**Computed volume per atom and density of crystals of space group R32**

The volume per atom and density shown here for 17 crystals of space group R32 were obtained by calculation, with PET-OMat-S as the method and UPET as the program. The mean atomic mass comes straight from the formula and is not an outcome of the calculations. It should be said that such calculations cannot tell us whether each of these crystals can actually be made. Some are known only on paper.

| crystal | mean atomic mass (u) | volume per atom (Å³) | density (g/cm³) |
|---|---|---|---|
| LiCrC2O6 | 17.9 | 10.2 | 2.9 |
| VGaO3 | 33.7 | 10.4 | 5.4 |
| Ti3S2 | 41.5 | 16.6 | 4.1 |
| LaYGa2O6 | 46.3 | 11.8 | 6.5 |
| BaHfFe2O6 | 52.4 | 12.5 | 7.0 |
| TaAl5 | 52.6 | 16.4 | 5.3 |
| ZnCd5O6 | 60.3 | 15.4 | 6.5 |
| Ba3SrSi8 | 60.4 | 25.3 | 4.0 |
| TaNb5N6 | 60.8 | 11.1 | 9.1 |
| Ta2CuAgO6 | 62.9 | 11.8 | 8.8 |
| Nb3Cr3Ga2 | 71.8 | 14.9 | 8.0 |
| Cr3Mo3Ge2 | 73.6 | 13.7 | 8.9 |
| Al7Te10 | 86.2 | 34.2 | 4.2 |
| Ga7Te10 | 103.8 | 33.6 | 5.1 |
| Pd6Te5Se | 113.0 | 21.5 | 8.7 |
| In7Te10 | 122.3 | 39.1 | 5.2 |
| Ag3Au2Bi | 154.4 | 20.0 | 12.8 |

- Of all the crystals listed, In7Te10 has the largest volume per atom (39.1 Å³) and LiCrC2O6 the smallest (10.2 Å³).
- On the whole, crystals with a larger volume per atom also have a higher mean atomic mass, though the pattern is not without exceptions.
- One exception is Ti3S2 compared with Ta2CuAgO6. Although the volume per atom of Ti3S2 is larger, at 16.6 Å³ against 11.8 Å³, its mean atomic mass of 41.5 u is lower than the 62.9 u of Ta2CuAgO6.
- The series Al7Te10 34.2 Å³, Ga7Te10 33.6 Å³, In7Te10 39.1 Å³ replaces one element by the next one down its group, but the volume per atom shows no steady trend.